Calculated density and volume per atom of crystals of space group I4/mmm

Calculations with r2SCAN in the unnamed plane-wave code give the density and volume per atom of the 10 crystals of space group I4/mmm shown in the table. The column for mean atomic mass reflects the formula alone, not the calculations.

| crystal | density (g/cm³) | mean atomic mass (u) | volume per atom (Å³) |
|---|---|---|---|
| TaAl5Pt2 | 9.575 | 88 | 15.304 |
| Ba2GeO4 | 6.567 | 59 | 14.856 |
| Ba2ZrO4 | 6.018 | 61 | 16.944 |
| InCu4Sn2Sb | 7.735 | 91 | 19.541 |
| NbPd7 | 11.498 | 105 | 15.126 |
| Cu3Pd | 9.953 | 74 | 12.390 |
| Al3Os2 | 11.216 | 92 | 13.663 |
| Ni3Pt5Si8Ge8 | 8.454 | 82 | 16.018 |
| In2NiF4 | 5.221 | 52 | 16.555 |
| V4Pd5 | 9.645 | 82 | 14.076 |

Cu3Pd has the smallest volume per atom (12.390 Å³), and InCu4Sn2Sb the largest (19.541 Å³). A larger volume per atom tends to go with a lower density. TaAl5Pt2 departs from this: its volume per atom is larger than that of Ba2GeO4 (15.304 Å³ against 14.856 Å³), yet its density is higher (9.575 g/cm³ against 6.567 g/cm³). That TaAl5Pt2 is denser than Ba2GeO4 while having the larger volume per atom follows from its mean atomic mass, 88 u against 59 u. A second deviation occurs between InCu4Sn2Sb and In2NiF4, where the larger volume per atom belongs to InCu4Sn2Sb (19.541 Å³ against 16.555 Å³) but the density of InCu4Sn2Sb, 7.735 g/cm³, is higher than that of In2NiF4, 5.221 g/cm³. Heavier atoms on average, 91 u in InCu4Sn2Sb against 52 u in In2NiF4, account for the higher density of InCu4Sn2Sb, despite the larger volume per atom. Averaged over the 3 crystals that contain palladium, the volume per atom is 13.864 Å³, compared with 16.126 Å³ for the rest. The volume per atom of Ba2GeO4 (14.856 Å³) is close to that of NbPd7 (15.126 Å³), while the density is 6.567 g/cm³ and 11.498 g/cm³ respectively.